Calculated values: elastic constant C13, Young's modulus and volume per atom of crystals of space group P4/nmm

The following table gives calculated elastic constant C13, Young's modulus and volume per atom for 12 crystals of space group P4/nmm. The calculations used LDA as implemented in SIESTA.

| crystal | C13 (GPa) | Young's modulus (GPa) | volume per atom (Å³) |
|---|---|---|---|
| ZrAg | 113.2 | 153.1 | 18.88 |
| KLiSe | 22.1 | 46.9 | 22.54 |
| CsLiSe | 17.7 | 37.0 | 26.59 |
| NaLiSe | 18.8 | 50.8 | 20.73 |
| LiInO2 | 86.7 | 118.8 | 11.20 |
| TaPd | 194.0 | 191.2 | 15.68 |
| RbLiSe | 18.1 | 36.3 | 24.53 |
| KNaSe | 15.6 | 28.8 | 29.32 |
| PbO | 20.2 | 39.2 | 19.17 |
| NaCuS | 43.9 | 90.5 | 15.65 |
| WO3 | 126.4 | 269.7 | 13.61 |
| NaCuSe | 36.5 | 68.8 | 17.59 |

- KNaSe shows the largest volume per atom in the table (29.32 Å³), while LiInO2 shows the smallest volume per atom (11.20 Å³).
- A higher Young's modulus tends to go with a smaller volume per atom, although not in every case.
- Take ZrAg and NaCuS. The Young's modulus of ZrAg is higher, 153.1 GPa against 90.5 GPa, but its volume per atom, 18.88 Å³, is larger than that of NaCuS, 15.65 Å³.
- In the series NaLiSe 20.73 Å³, KLiSe 22.54 Å³, RbLiSe 24.53 Å³, CsLiSe 26.59 Å³, where one element moves down its group of the periodic table, the volume per atom rises at each step.